Calculated mean nearest-neighbour distance, density and minimum direct gap of crystals that contain tellurium

Below are the mean nearest-neighbour distance, density and minimum direct gap of 16 crystals that contain tellurium. All values come from calculations with LDA in CP2K.

```
crystal,mean nearest-neighbour distance (Å),density (g/cm³),minimum direct gap (eV)
Rb2Te (antifluorite),3.60,3.46,2.138
SnTe (P6_3/mmc),3.05,5.36,0.257
ScBi2SbTe6 (R3m),2.99,7.11,0.435
Y2GeSb2Te7 (P3m1),2.96,6.29,0.547
Bi5AsTe3Se3 (P3m1),2.94,8.21,0.388
Bi2Sb2Te2Se3S (Pm),2.84,7.09,0.370
Ge2SnTe2Se (P3m1),2.83,6.39,0.366
MgTe (R3m),2.78,3.81,2.231
ZnCd2HgTe4 (Pm),2.71,6.50,0.385
Mg6CdTe5Se2 (R3m),2.68,4.03,1.200
In4Te2SeS (Pm),2.64,5.61,0.226
Sb2As2Te3S3 (Cm),2.64,5.74,0.314
ZnGa2Te4 (I-4),2.62,5.84,1.134
ZnTe (zinc blende),2.61,5.86,1.379
Zn3HgTe3S (Pmm2),2.48,6.35,0.549
Zn4TeSeS2 (P3m1),2.36,5.13,0.185
```

Between the density and the minimum direct gap, no clear relation can be seen in these results. Of the entries, 3 contain bismuth, and their mean density is 7.47 g/cm³, compared with 5.41 g/cm³ for the remaining crystals.